Density of states near the Fermi level and work function for films with (100) faces

Calculated values of density of states near the Fermi level and work function are reported here for 12 films with (100) faces. They were obtained with VASP 6.6.1 at the PBEsol level. The structures employed here were taken from earlier relaxations performed with PBE.

| crystal | crystal structure | film | DOS within 0.2 eV of the Fermi level (states/eV per atom) | work function (eV) |
|---|---|---|---|---|
| PdIr2(100) | I4/mmm | 5.5 Å | 1.901 | 5.035 |
| VNi2(100) | Immm | 6.3 Å | 1.247 | 4.478 |
| CoAuSi2(100) | Pmn2_1 | 7.0 Å | 0.580 | 4.830 |
| NbNi3(100) | I4/mmm | 5.5 Å | 1.209 | 4.539 |
| VAl3(100) | I4/mmm | 3.8 Å | 0.810 | 4.438 |
| WMo(100) | – | 8 Å, Mo at the surface | 1.339 | 4.144 |
| TiCu(100) | P4/nmm | 6.2 Å | 1.107 | 3.656 |
| NiRuGe2(100) | P2_1 | 14.3 Å | 0.469 | 4.506 |
| TiSi(100) | Pnma | 13.1 Å | 0.565 | 2.997 |
| ZrTiSi2(100) | Pmn2_1 | 3.7 Å | 0.748 | 4.096 |
| WSi2(100) | I4/mmm | 4.8 Å | 0.849 | 5.040 |
| TiNbP2(100) | Imm2 | 6.6 Å | 0.994 | 4.655 |

The values of density of states near the Fermi level span the interval between 0.469 states/eV per atom, for NiRuGe2(100), and 1.901 states/eV per atom, for PdIr2(100). For the crystals considered here, knowing the work function gives little indication of the density of states near the Fermi level. Although the work function is nearly identical for NbNi3(100) (4.539 eV) and NiRuGe2(100) (4.506 eV), their densities of states near the Fermi level differ markedly, at 1.209 states/eV per atom and 0.469 states/eV per atom.